# A table of density and minimum direct gap for crystals of two elements

The table lists density and minimum direct gap for 11 crystals of two elements. All values were obtained from vdW-DF3-opt2 calculations in Quantum ESPRESSO 7.5.

| crystal | structure | density (g/cm³) | minimum direct gap (eV) |
|---|---|---|---|
| CdTe | wurtzite | 5.638 | 0.5 |
| Mg2Si | antifluorite | 2.002 | 1.9 |
| Cu2O | Fd-3m | 3.196 | 1.1 |
| H4C5 | P2_1/c | 1.304 | 3.0 |
| HfSe2 | P2_1/c | 8.173 | 0.9 |
| MoS2 | P6_3/mmc | 4.986 | 1.7 |
| C5Cl4 | P2_1/c | 2.131 | 2.1 |
| NbO2 | I4_1/a | 5.862 | 0.6 |
| C5Br4 | P2_1/c | 3.368 | 1.8 |
| BP | wurtzite | 2.964 | 2.8 |
| ZnTe | wurtzite | 5.603 | 1.1 |

Crystals with a larger minimum direct gap tend to have a lower density. Compared with CdTe, HfSe2 has a larger minimum direct gap (0.9 eV versus 0.5 eV) and yet a higher density (8.173 g/cm³ versus 5.638 g/cm³). On average, density is 2.268 g/cm³ for the 3 crystals that contain carbon and 4.803 g/cm³ for the rest. With 8.173 g/cm³, the density of HfSe2 is the highest in the set. At the other end, H4C5 has 1.304 g/cm³.